### Table of formation energy, density of states near the Fermi level and mean nearest-neighbour distance for crystals that contain barium

Calculations with r2SCAN in VASP yield the formation energy, density of states near the Fermi level and mean nearest-neighbour distance of 16 crystals that contain barium, which the table collects.

```
crystal                 formation energy (eV/atom)  DOS within 0.2 eV of the Fermi level (states/eV per atom)  mean nearest-neighbour distance (Å)
Ba2MnCu2Se2O2 (I4/mmm)                      -1.685                                                      0.080                               2.4360
BaNa2IN (P4/mmm)                            -0.714                                                      0.296                               2.7414
BaZrAl8 (C2/m)                              -0.161                                                      0.344                               2.7075
BaSb2 (P6/mmm)                              -0.776                                                      0.559                               3.2614
Ba2CuO3 (Immm)                              -2.224                                                      0.116                               2.1999
Ba3SnO4 (I4/mmm)                            -2.224                                                      0.202                               2.3850
Ba2N (R-3m)                                 -0.626                                                      0.515                               2.7529
BaSrZrNbO6 (Pmmm)                           -3.366                                                      0.257                               2.2103
Ba2MoO4 (I4/mmm)                            -2.719                                                      0.387                               2.2267
BaSr4 (R-3m)                                 0.011                                                      1.312                               4.3109
Ba2NbPbO6 (P4/mmm)                          -2.665                                                      0.053                               2.2168
BaAlGa (P-6m2)                              -0.440                                                      0.588                               2.9396
BaY2FeO6 (R-3)                              -2.797                                                      0.467                               2.0881
Ba3NaN (P6_3/mmc)                           -0.412                                                      0.672                               3.0322
Ba3Ca (P6_3/mmc)                             0.036                                                      1.667                               4.3333
BaAlPb (P-6m2)                              -0.461                                                      0.495                               3.0829
```

A higher density of states near the Fermi level is, for the most part, accompanied by a larger mean nearest-neighbour distance. BaY2FeO6 and Ba2MnCu2Se2O2 go against this tendency: BaY2FeO6 has the higher density of states near the Fermi level of the two (0.467 states/eV per atom against 0.080 states/eV per atom), yet its mean nearest-neighbour distance, 2.0881 Å, is smaller than that of Ba2MnCu2Se2O2, 2.4360 Å.

A mean density of states near the Fermi level of 0.223 states/eV per atom is found for the 7 crystals that contain oxygen, compared with 0.716 states/eV per atom for the rest. The highest density of states near the Fermi level in the table belongs to Ba3Ca, the lowest density of states near the Fermi level to Ba2NbPbO6.